Below are the densities of 11 crystals that contain silicon, obtained from r2SCAN calculations in the unnamed plane-wave code. The mean atomic mass comes straight from the formula. It is not an output of the calculations. Not all of these crystals may be possible to make. Calculations of this kind do not show it, and some exist only on paper.

| crystal | density (g/cm³) | mean atomic mass (u) |
|---|---|---|
| TiSiC2 (P6_3mc) | 3.55 | 24.99 |
| SiGe2SnO8 (Cmmm) | 6.08 | 35.00 |
| SnSiO4 (F-43m) | 2.63 | 35.13 |
| Co4NiSi10 (C2/m) | 5.07 | 38.35 |
| Si7Sn (Cm) | 3.01 | 39.41 |
| SiGe2PbO8 (Pmmm) | 6.92 | 42.38 |
| NiIrRu2Si8 (R3m) | 6.48 | 56.48 |
| ZnSiSbAs (I2_12_12_1) | 4.94 | 72.54 |
| Ta3MoSi2 (Fmm2) | 12.30 | 115.83 |
| Hf6Ta2Si2GeC (C2) | 12.77 | 131.14 |
| Hf3TaSiGe (Ama2) | 12.50 | 136.19 |

Start with the extremes. Hf6Ta2Si2GeC has the highest density in the table, at 12.77 g/cm³. SnSiO4 has the lowest, at 2.63 g/cm³. A rough rule holds in this set. A higher mean atomic mass tends to come with a higher density. Treat it as a tendency only. Here is a case that breaks the rule. Si7Sn has a mean atomic mass of 39.41 u, SiGe2SnO8 one of 35.00 u. So the mean atomic mass is higher for Si7Sn. Its density is 3.01 g/cm³, though, and that is lower than 6.08 g/cm³ for SiGe2SnO8. The atoms of Si7Sn are heavier than those of SiGe2SnO8. Still, Si7Sn has the lower density. This is fully explained by volume. The volume per atom is 21.73 Å³ for Si7Sn and 9.56 Å³ for SiGe2SnO8. Now group the crystals. Take the 3 that contain tantalum. Their density averages 12.52 g/cm³. For the rest, the average is 4.83 g/cm³.